**Minimum direct gap and ionisation energy of sheets that contain sulfur**

For 12 sheets that contain sulfur, the minimum direct gap and ionisation energy were obtained from r2SCAN calculations carried out with GPAW, and the results are collected in the following table. The atomic positions and cell shapes had been optimized beforehand with r2SCAN+D3(BJ).

| crystal | form | minimum direct gap (eV) | ionisation energy (eV) |
|---|---|---|---|
| MnS2 | 2 layers | 0.631 | 5.91 |
| Sn2Se3S | 2 layers | 1.200 | 6.30 |
| ZrHfS4 | 2 layers | 1.482 | 6.73 |
| Pt2SnSe4S2 | 2 layers | 1.490 | 6.03 |
| NbSeSBr2 | single layer | 1.496 | 5.82 |
| MoS2 | 3 layers | 1.756 | 5.55 |
| Hf2SnS6 | 2 layers | 1.865 | 6.90 |
| W3MoS8 | single layer | 1.894 | 5.99 |
| GeSnS4 | 2 layers | 1.901 | 6.10 |
| SnS2 | single layer | 2.230 | 7.11 |
| HfS2 | single layer | 2.410 | 6.71 |
| GaS | 4 layers | 2.529 | 5.98 |

The values of the minimum direct gap and the ionisation energy vary independently of each other in this table, as far as can be seen. At the upper end of the range of minimum direct gaps stands GaS with 2.529 eV, and at the lower end MnS2 with 0.631 eV. Those 3 crystals in the table that contain selenium average 1.395 eV in minimum direct gap, while the others average 1.855 eV.